The table lists the density, Young's modulus and Poisson's ratio of 9 crystals of two elements, calculated with PBE+D3(BJ) in VASP.

| crystal | density (g/cm³) | Young's modulus (GPa) | Poisson's ratio |
|---|---|---|---|
| WSe2 (P6_3/mmc) | 9.5 | 107.1 | 0.191 |
| TiS2 (CdI2 type) | 3.5 | 84.7 | 0.193 |
| MgI2 (CdI2 type) | 4.6 | 26.6 | 0.252 |
| GeO2 (P4_2/mnm) | 6.0 | 317.0 | 0.255 |
| SeS5 (P1) | 2.8 | 24.5 | 0.258 |
| InSe (C2/m) | 6.2 | 47.2 | 0.263 |
| AlP (zinc blende) | 2.4 | 120.5 | 0.274 |
| ZnSe (rock salt) | 6.5 | 101.6 | 0.289 |
| HfS2 (Pa-3) | 6.7 | 108.6 | 0.340 |

With 9.5 g/cm³, WSe2 has the highest density of all entries, whereas the density of AlP, 2.4 g/cm³, is the lowest. Young's modulus and density do not appear to be related in any clear way here.